## Crystals of two elements compared by c-axis product of resistivity and mean free path, volume per atom, c-axis Drude plasma energy and density

The table below lists the c-axis product of resistivity and mean free path, volume per atom, c-axis Drude plasma energy and density of 7 crystals of two elements. I calculate all values with PBE in VASP.

```
crystal  structure  c-axis product of resistivity and mean free path (×10⁻¹⁶ Ω m²)  volume per atom (Å³)  c-axis Drude plasma energy (eV)  density (g/cm³)
CuRh     NiAs type                                                            7.30                  13.3                             3.90             10.4
NiPt      I4_1/amd                                                            9.09                  13.4                             4.66             15.7
TiNi        P4/mmm                                                            5.11                  13.6                             5.94              6.5
NbMo2       I4/mmm                                                            9.25                  16.5                             6.72              9.6
TiAu4         I4/m                                                           20.73                  17.3                             2.90             16.0
CrAu4         I4/m                                                           11.11                  17.4                             5.47             16.0
BaAl4       I4/mmm                                                           62.07                  23.8                             2.24              3.4
```

I see a tendency for the volume per atom to be larger in crystals whose c-axis product of resistivity and mean free path is larger. Against this tendency, CuRh has a larger c-axis product of resistivity and mean free path than TiNi (7.30 ×10⁻¹⁶ Ω m² against 5.11 ×10⁻¹⁶ Ω m²) and yet a smaller volume per atom (13.3 Å³ against 13.6 Å³). The volume per atom is largest for BaAl4, at 23.8 Å³, and smallest for CuRh, at 13.3 Å³.